The minimum optical phonon frequency, Debye temperature and shear modulus of 10 crystals of space group P-3m1 that contain silicon are shown below. They were computed with UPET 0.3.1 at the PET-OMAD-S level. Unlike the other values, the mean atomic mass follows directly from the formula.

| crystal | min. optical phonon at Γ (cm⁻¹) | mean atomic mass (u) | elastic Debye temperature (K) | shear modulus (GPa) |
|---|---|---|---|---|
| Ir3Si2 | 134.54 | 126.6 | 350 | 96 |
| Ta4V6SiGe | 89.49 | 94.2 | 367 | 78 |
| In2PdSi2 | 44.58 | 78.4 | 188 | 15 |
| SrSi2Sn2 | 78.96 | 76.2 | 260 | 27 |
| Ru3Si2 | 116.45 | 71.9 | 392 | 68 |
| YAl2Si2 | 148.98 | 39.8 | 411 | 38 |
| Si3Ge | 59.74 | 39.2 | 470 | 48 |
| SrMg2Si2 | 125.35 | 38.5 | 255 | 13 |
| CaAl2Si2 | 120.20 | 30.0 | 460 | 35 |
| Si3C | 94.39 | 24.1 | 587 | 51 |

In this table, the minimum optical phonon frequency and the shear modulus show no clear relation. YAl2Si2 has the highest minimum optical phonon frequency in the table (148.98 cm⁻¹). The lowest belongs to In2PdSi2 (44.58 cm⁻¹).